We begin with a table of 13 films with (010) faces that contain selenium. It shows the minimum direct gap, electron affinity, ionisation energy and surface energy of each crystal, calculated in CP2K 2026.2 with PBE.

```
crystal          crystal structure    film  minimum direct gap (eV)  electron affinity (eV)  ionisation energy (eV)  surface energy (J/m²)
BaSeS(010)                      Cc   7.4 Å                    0.995                    2.77                    3.75                    0.6
CsRbAu2Se2(010)               Amm2  14.3 Å                    1.561                    2.53                    4.09                    0.1
Sc2GeTe3Se(010)               Imm2   8.8 Å                    0.659                    3.95                    4.45                    0.3
Pb6Se5S(010)                  C2/m  19.7 Å                    0.211                    4.28                    4.49                    0.4
Sb4Te5Se(010)                   Cm   8.5 Å                    1.006                    3.66                    4.52                    0.2
Nb2Se3(010)                 P2_1/m   5.2 Å                    0.299                    4.42                    4.72                    0.7
Ge5Te3SeS(010)                  Cm   4.1 Å                    1.073                    3.87                    4.83                    0.2
Sb2Te2Se(010)                   Cm   4.2 Å                    1.525                    3.54                    4.96                    0.2
Zn5Te2SeS2(010)               Imm2   6.2 Å                    1.424                    3.61                    5.03                    0.3
Ga2Se3(010)                     Cc  18.0 Å                    1.157                    4.15                    5.31                    0.3
AlAgTeSe(010)                   Cc  13.2 Å                    1.565                    3.88                    5.38                    0.3
AlAgSeS(010)                    Cc   8.2 Å                    1.890                    4.03                    5.77                    0.4
Zn6Se5S(010)                    Cm   6.0 Å                    2.043                    3.78                    5.83                    0.3
```

The table suggests a connection between minimum direct gap and ionisation energy. Crystals with a larger minimum direct gap usually show a higher ionisation energy as well. Not every crystal fits this picture. For CsRbAu2Se2(010) the minimum direct gap is 1.561 eV, which is larger than the 0.299 eV of Nb2Se3(010), but for Nb2Se3(010) the ionisation energy is 4.72 eV, and that of CsRbAu2Se2(010), 4.09 eV, is lower. One more exception can be observed. Here BaSeS(010) shows a larger minimum direct gap than Pb6Se5S(010), with 0.995 eV against 0.211 eV, while the ionisation energy of BaSeS(010) (3.75 eV) is lower than that of Pb6Se5S(010) (4.49 eV). The minimum direct gap ranges from 0.211 eV for Pb6Se5S(010) to 2.043 eV for Zn6Se5S(010). Compare CsRbAu2Se2(010) with AlAgTeSe(010). With a minimum direct gap of 1.561 eV and 1.565 eV respectively, they are very close in this respect, whereas the ionisation energy is 4.09 eV for CsRbAu2Se2(010) and 5.38 eV for AlAgTeSe(010).